For 13 crystals that contain gold, the table gives the density and volume per atom as we calculate them with SevenNet-0, using SevenNet. We take the mean atomic mass from the formula, not from the calculations.

```json
[
  {"crystal": "AuBS2 (P3m1)", "density (g/cm³)": 7.1, "volume per atom (Å³)": 15.96, "mean atomic mass (u)": 68},
  {"crystal": "Cs2NaAuCl6 (I4/mmm)", "density (g/cm³)": 3.5, "volume per atom (Å³)": 33.01, "mean atomic mass (u)": 70},
  {"crystal": "YAuS2 (R-3m)", "density (g/cm³)": 5.3, "volume per atom (Å³)": 27.25, "mean atomic mass (u)": 87},
  {"crystal": "LaAu2Si2 (I4/mmm)", "density (g/cm³)": 9.8, "volume per atom (Å³)": 19.91, "mean atomic mass (u)": 118},
  {"crystal": "Ni2AuIr (Pmmm)", "density (g/cm³)": 15.7, "volume per atom (Å³)": 13.43, "mean atomic mass (u)": 127},
  {"crystal": "AuSn2Sb2 (Aea2)", "density (g/cm³)": 8.4, "volume per atom (Å³)": 26.85, "mean atomic mass (u)": 136},
  {"crystal": "AlAu2 (I4/mcm)", "density (g/cm³)": 12.5, "volume per atom (Å³)": 18.64, "mean atomic mass (u)": 140},
  {"crystal": "InAuSn (P4/nmm)", "density (g/cm³)": 9.3, "volume per atom (Å³)": 25.65, "mean atomic mass (u)": 144},
  {"crystal": "Y3Au4 (R-3)", "density (g/cm³)": 10.9, "volume per atom (Å³)": 22.89, "mean atomic mass (u)": 151},
  {"crystal": "Ba2AgAuBi2 (P-6m2)", "density (g/cm³)": 8.1, "volume per atom (Å³)": 34.21, "mean atomic mass (u)": 166},
  {"crystal": "Ta6AuSb (Pm-3)", "density (g/cm³)": 15.8, "volume per atom (Å³)": 18.50, "mean atomic mass (u)": 176},
  {"crystal": "AuPt3 (Cu3Au type)", "density (g/cm³)": 20.0, "volume per atom (Å³)": 16.26, "mean atomic mass (u)": 196},
  {"crystal": "AuPt (R-3m)", "density (g/cm³)": 19.3, "volume per atom (Å³)": 16.83, "mean atomic mass (u)": 196}
]
```

The density is highest for AuPt3, at 20.0 g/cm³, and lowest for Cs2NaAuCl6, at 3.5 g/cm³. Crystals with a higher density mostly have a higher mean atomic mass as well. Ni2AuIr and Ba2AgAuBi2 go against this tendency: Ni2AuIr has the higher density (15.7 g/cm³ against 8.1 g/cm³), yet its mean atomic mass is lower, 127 u against 166 u. For Ba2AgAuBi2 the mean atomic mass is higher than for Ni2AuIr, yet the density is lower. This follows from the volume per atom, 34.21 Å³ against 13.43 Å³.